Computed density and transverse speed of sound of crystals of space group C2/m

Calculated density and transverse speed of sound are given here for 11 crystals of space group C2/m. The method is PET-OMat-S, and the program is UPET 0.3.1.

\begin{tabular}{lrr}
\hline
crystal & density (g/cm³) & transverse speed of sound (km/s) \\
\hline
In2Ag3Bi2 & 9.288 & 1.00 \\
V2Co3Cu3 & 8.448 & 3.04 \\
In2Ag3Sn2 & 8.124 & 1.39 \\
ZrNbN2 & 7.603 & 3.67 \\
TaNb4P5 & 7.080 & 2.64 \\
YScN2 & 5.099 & 4.98 \\
YSc5N6 & 4.554 & 5.57 \\
Li2VGaO4 & 4.401 & 3.83 \\
NiSnP2O8 & 4.353 & 3.70 \\
TiNb2Al9 & 4.127 & 4.62 \\
Mg2MnB6 & 3.522 & 6.63 \\
\hline
\end{tabular}

Of the crystals in the table, In2Ag3Bi2 has the highest density, at 9.288 g/cm³. The lowest density belongs to Mg2MnB6, at 3.522 g/cm³. In most pairs of crystals, the one with the higher density has the lower transverse speed of sound. Compare YScN2 with NiSnP2O8. The density of YScN2 is higher: 5.099 g/cm³ against 4.353 g/cm³. The transverse speed of sound of YScN2 is higher: 4.98 km/s against 3.70 km/s.